## Mean nearest-neighbour distance and density of crystals that contain barium

This screening covered 12 crystals that contain barium. Their mean nearest-neighbour distance and density were computed with LDA in SIESTA and are collected in the table. Mean atomic masses were not computed in this study but derived from the formulas.

| crystal | structure | mean atomic mass (u) | mean nearest-neighbour distance (Å) | density (g/cm³) |
|---|---|---|---|---|
| BaTl2 | P6_3/mmc | 182 | 3.21 | 9.44 |
| BaHf2SnO6 | P4/mmm | 71 | 2.21 | 8.58 |
| BaSrPb2O6 | Cmmm | 74 | 2.26 | 8.07 |
| BaSrZnWO6 | F-43m | 57 | 2.11 | 7.55 |
| Ba2PbO4 | I4/mmm | 78 | 2.26 | 7.48 |
| BaHfH6 | C2/m | 40 | 2.03 | 7.40 |
| BaNi2As2 | I4/mmm | 81 | 2.53 | 7.16 |
| BaSn3 | Cu3Au type | 123 | 3.45 | 7.08 |
| KBa2BrO6 | Fm-3m | 49 | 2.09 | 5.68 |
| BaCaZr2O6 | I-42m | 46 | 2.18 | 5.63 |
| BaClF | half-Heusler | 64 | 2.90 | 4.25 |
| BaSrCl4 | P4/mmm | 61 | 2.99 | 3.58 |

Sorting the table by mean nearest-neighbour distance shows the mean atomic mass mostly increasing along with it. The trend has exceptions. BaSrCl4 has a larger mean nearest-neighbour distance than Ba2PbO4 (2.99 Å against 2.26 Å), yet its mean atomic mass, 61 u, is lower than that of Ba2PbO4, 78 u. The largest mean nearest-neighbour distance in the table, 3.45 Å, is found for BaSn3. At the other end, BaHfH6 has the smallest mean nearest-neighbour distance, 2.03 Å. A calculation of this type does not establish that a crystal can be made, and several of the crystals here exist only on paper.